Calculations with PBE in VASP supply the densities of 13 crystals of three elements, which the following table sets side by side. The mean atomic mass does not come from the calculations. It follows directly from the chemical formula.

| crystal | density (g/cm³) | mean atomic mass (u) |
|---|---|---|
| LiAl2B2 (P3m1) | 2.3 | 16.50 |
| Al5C3N (P6_3mc) | 3.0 | 20.55 |
| Al5GaN6 (P-3m1) | 4.6 | 24.06 |
| YMg2O2 (P-3m1) | 4.0 | 33.90 |
| Zr2AlN3 (P6_3mc) | 5.0 | 41.91 |
| CaZr2N3 (P4/mmm) | 4.1 | 44.09 |
| Li4TmGe (P2/m) | 3.8 | 44.89 |
| ZnGa2O2 (P6/mmm) | 4.5 | 47.36 |
| Sb2P3H (I4/mmm) | 4.1 | 56.24 |
| Zn2BeSe3 (Cm) | 4.9 | 62.78 |
| La3GaN4 (P3m1) | 5.7 | 67.81 |
| CrCuTe3 (P6/mmm) | 5.1 | 99.67 |
| Pt2SnSe3 (P6mm) | 10.5 | 124.30 |

The highest density belongs to Pt2SnSe3 (10.5 g/cm³) and the lowest to LiAl2B2 (2.3 g/cm³). Crystals with a higher density mostly have a higher mean atomic mass as well. The trend does not hold for Al5GaN6 and Li4TmGe. The density of Al5GaN6 (4.6 g/cm³) exceeds that of Li4TmGe (3.8 g/cm³), while the mean atomic mass of Al5GaN6 (24.06 u) is lower than the 44.89 u of Li4TmGe. The heavier atoms of Li4TmGe would by themselves raise its density, but they take up more room: 19.8 Å³ per atom against 8.6 Å³ in Al5GaN6. Since density is mean atomic mass over volume per atom, the larger volume makes Li4TmGe the less dense of the two. Similar densities do not guarantee similar mean atomic masses. Zr2AlN3 has 5.0 g/cm³ and 41.91 u, while CrCuTe3 has 5.1 g/cm³ and 99.67 u.